This section records the net spin moment per atom and degree of spin polarisation near the Fermi level calculated for 9 crystals of space group P4mm. All values came from PBEsol calculations carried out in SIESTA.

| crystal | net moment per atom (μB) | degree of spin polarisation (%) |
|---|---|---|
| MnFeCo3Ni3 | 1.317 | 0.7 |
| Mn3In2Re3C2 | 0.711 | 5.3 |
| MnNi3PdPt3 | 0.714 | 8.0 |
| Al5Co2NiCu2 | 0.065 | 11.8 |
| MnAlCoNi | 1.140 | 32.4 |
| CrInCuRu | 0.826 | 49.6 |
| MnFeNiPd | 1.889 | 54.6 |
| Fe2Ni3Pt3 | 1.158 | 55.2 |
| Co3Ag3Sb2 | 0.487 | 59.0 |

No clear relation between the net spin moment per atom and the degree of spin polarisation near the Fermi level was apparent in this table. Splitting the table gave a mean degree of spin polarisation near the Fermi level of 20.2 % for the 5 crystals that contain manganese and of 43.9 % for the others.